Minimum direct gap, electron affinity and ionisation energy calculated for films that contain germanium

Listed below are the minimum direct gap, electron affinity and ionisation energy of 19 films that contain germanium. The values were calculated with GPAW at the PBE0@PBE level. The geometries used here were obtained from an earlier relaxation with PBEsol.

| crystal | crystal structure | film | minimum direct gap (eV) | electron affinity (eV) | ionisation energy (eV) |
|---|---|---|---|---|---|
| ZrGeO4(001) | I4_1/a | 7.9 Å | 6.73 | 2.60 | 9.2 |
| Al2Ge2O7(001) | C2/c | 13.7 Å | 6.08 | 3.58 | 9.7 |
| GeO2(100) | P4_12_12 | 10.0 Å | 5.89 | 4.20 | 10.1 |
| SiGeO4(001) | P2_1/c | 9.4 Å | 5.15 | 3.84 | 9.0 |
| Al4GeO8(001) | C2/m | 7.6 Å | 4.41 | 3.94 | 8.3 |
| SiGeN2O(010) | Cc | 5.6 Å | 4.25 | 3.43 | 7.6 |
| In2Ge2O7(110) | C2/m | 5.2 Å | 4.24 | 5.11 | 9.2 |
| GeSnO4(010) | Cmmm | 6.6 Å | 3.62 | 5.85 | 9.5 |
| Si3Ge(11-20) | R3m | 3.9 Å, H-capped | 3.53 | 2.28 | 5.8 |
| MgGeN2(11-20) | P3m1 | 6.4 Å | 3.06 | 3.27 | 6.3 |
| Si3GeSn2(100) | I-4m2 | 4.1 Å, H-capped | 2.81 | 2.78 | 5.6 |
| SiGe(010) | Cm | 7.9 Å, H-capped | 2.49 | 2.82 | 5.3 |
| MgGeSe3(11-20) | R3c | 9.9 Å | 2.42 | 3.66 | 5.9 |
| Si5Ge(010) | Imm2 | 17.4 Å, H-capped | 2.05 | 3.18 | 5.2 |
| Mg2Ge(111) | – | 11 Å, Mg at the surface | 1.92 | 2.35 | 3.9 |
| Ge2TeS(010) | Cm | 8.0 Å | 1.88 | 3.53 | 5.3 |
| Ca4SiGe(101) | P4/mmm | 4.1 Å | 1.73 | 1.74 | 3.3 |
| Mg4Be2Ge3(111) | – | 11 Å, Be at the surface | 1.70 | 4.05 | 5.4 |
| GeTe(11-20) | R3m | 4.2 Å | 1.60 | 3.51 | 5.0 |

Crystals with a larger minimum direct gap tend to show a higher ionisation energy as well. One counterexample is found in SiGeO4(001), whose minimum direct gap is larger than that of GeSnO4(010) (5.15 eV against 3.62 eV) while its ionisation energy is lower (9.0 eV against 9.5 eV). For the 8 crystals that contain oxygen, the ionisation energy averages 9.1 eV, against 5.2 eV for all other entries.